### Calculated density of states near the Fermi level, Fermi velocity, degree of spin polarisation near the Fermi level and maximum atomic spin moment of crystals that contain palladium

The table that follows gathers 10 crystals that contain palladium together with their density of states near the Fermi level, Fermi velocity, degree of spin polarisation near the Fermi level and maximum atomic spin moment. The values are not measured but calculated, with TPSS as implemented in VASP. The geometries come from an earlier relaxation with PBEsol.

```
crystal             DOS within 0.2 eV of the Fermi level (states/eV per atom)  mean Fermi velocity (×10⁵ m/s)  degree of spin polarisation (%)  max. spin moment of an atom (μB)
CoNi2Pd (Pmm2)                                                          1.347                             2.2                            77.93                             1.837
NiPd (R-3m)                                                             1.331                             3.1                            74.97                             0.822
Ni3Pd (Pmmm)                                                            1.476                             2.4                            78.26                             0.717
NiPd (P-3m1)                                                            1.800                             2.2                            73.55                             0.792
MnPd2Ge (Heusler)                                                       0.470                             5.9                             9.94                             3.788
Fe2CoPd (Cmmm)                                                          0.816                             3.2                            66.45                             2.727
FePd3 (Cu3Au type)                                                      0.833                             3.2                            48.10                             3.273
MnFePdPt (Pmmm)                                                         1.029                             3.2                            51.48                             3.603
FePd (NiAs type)                                                        0.773                             3.8                            64.31                             2.889
CoPd3 (Cu3Au type)                                                      1.565                             2.5                            68.36                             2.058
```

Of the crystals in the table, NiPd (P-3m1) has the highest density of states near the Fermi level, 1.800 states/eV per atom, and MnPd2Ge the lowest, 0.470 states/eV per atom. There is a tendency, though not a strict one, for the Fermi velocity to decrease as the density of states near the Fermi level increases. I note an exception in CoPd3 and CoNi2Pd. Although CoPd3 has a higher density of states near the Fermi level (1.565 states/eV per atom) than CoNi2Pd (1.347 states/eV per atom), its Fermi velocity of 2.5 ×10⁵ m/s is higher than the 2.2 ×10⁵ m/s found for CoNi2Pd. The mean density of states near the Fermi level is 1.488 states/eV per atom for the 4 crystals that contain nickel and 0.914 states/eV per atom for all the others.